For 7 crystals of three elements, the net spin moment per atom and density of states near the Fermi level were calculated with PBEsol. The calculations were done in GPAW 26.7.0. The table shows the results.

```
crystal	structure	net moment per atom (μB)	DOS within 0.2 eV of the Fermi level (states/eV per atom)
VCo2N3	P-3m1	0.1	0.8
FeHSe2	Cmcm	0.1	0.7
LiFeSe2	P6_3mc	0.2	0.9
NbVO4	Cmmm	0.3	0.6
La2FeO4	I4/mmm	0.4	0.3
FeCo2Ni3	P4mm	1.3	1.1
Mn3Co2Ni	Cmmm	2.1	0.8
```

The net spin moment per atom does not show a clear connection to the density of states near the Fermi level here. FeCo2Ni3 has a density of states near the Fermi level of 1.1 states/eV per atom. This is the highest density of states near the Fermi level in the table. La2FeO4 has the lowest density of states near the Fermi level, at 0.3 states/eV per atom.